## Results on densities of states near the Fermi level for crystals that contain strontium

For 8 crystals that contain strontium, densities of states near the Fermi level were calculated with VASP 6.6.1 at the PBE level, and the results are collected below. Unlike the other columns, the mean atomic mass comes from the formula and not from the calculations.

```
crystal              mean atomic mass (u)  DOS within 0.2 eV of the Fermi level (states/eV per atom)
Sr2CuWSe6 (Fm-3m)                      90                                                      0.634
SrZrAl4Pd4 (P4mm)                      71                                                      0.630
BaSrBi2Sb2 (Cm)                       148                                                      0.506
SrPd2 (cubic Laves)                   100                                                      0.464
NaSrGa6 (P4/mmm)                       66                                                      0.450
SrTaNb2C6 (Cm)                         53                                                      0.387
SrTiSnPbS6 (F-43m)                     65                                                      0.275
Sr2CuO3 (Immm)                         48                                                      0.124
```

At 0.634 states/eV per atom, the density of states near the Fermi level of Sr2CuWSe6 is the highest in the set, while Sr2CuO3 comes lowest with 0.124 states/eV per atom. With some exceptions, the crystals whose density of states near the Fermi level is higher also show a higher mean atomic mass.

Against this trend, Sr2CuWSe6 has a higher density of states near the Fermi level than BaSrBi2Sb2 (0.634 states/eV per atom and 0.506 states/eV per atom), but its mean atomic mass of 90 u is lower than the 148 u of BaSrBi2Sb2. Another exception concerns SrZrAl4Pd4 and SrPd2. With 0.630 states/eV per atom against 0.464 states/eV per atom, SrZrAl4Pd4 has the higher density of states near the Fermi level of the two, but its mean atomic mass (71 u) is lower than that of SrPd2 (100 u).